For 10 films that contain antimony I computed the mean nearest-neighbour distance, surface energy, ionisation energy and electron affinity using LDA as implemented in VASP 6.6.1. The values are collected below.

| crystal | crystal structure | film | mean nearest-neighbour distance (Å) | surface energy (J/m²) | ionisation energy (eV) | electron affinity (eV) |
|---|---|---|---|---|---|---|
| Al3GaSbAs3(010) | Cm | 6.1 Å | 2.455 | 0.849 | 5.3 | 5.22 |
| Al5InSb6(10-10) | P31m | 6.5 Å | 2.648 | 0.652 | 5.2 | 4.74 |
| Al2InSb2As(100) | I-4m2 | 8.6 Å | 2.573 | 0.643 | 4.9 | 4.33 |
| BiSb3Te4S2(010) | Cm | 8.3 Å | 2.667 | 0.414 | 5.1 | 4.29 |
| ScNbCo2Sb2(11-20) | R3m | 4.2 Å | 2.340 | 1.935 | 4.3 | 4.12 |
| Al5SbAs3P(11-20) | R3m | 4.0 Å | 2.382 | 0.692 | 5.8 | 3.99 |
| InSb(11-20) | wurtzite | 9.1 Å | 2.777 | 0.461 | 5.0 | 3.99 |
| CaZn2Sb2(11-20) | P-3m1 | 8.7 Å | 2.713 | 0.621 | 4.2 | 3.52 |
| BaCa2Sb2(11-20) | P-3m1 | 7.6 Å | 3.123 | 0.707 | 4.0 | 3.19 |
| SrLiSb(010) | Pnma | 7.1 Å | 2.854 | 0.778 | 3.5 | 2.43 |

The ionisation energy ranges from 3.5 eV for SrLiSb(010) to 5.8 eV for Al5SbAs3P(11-20). There is a tendency for the electron affinity to be larger in crystals whose ionisation energy is higher, but it does not hold for every pair. Compare Al5SbAs3P(11-20) with Al2InSb2As(100): the first has the higher ionisation energy (5.8 eV against 4.9 eV) and still the smaller electron affinity (3.99 eV against 4.33 eV).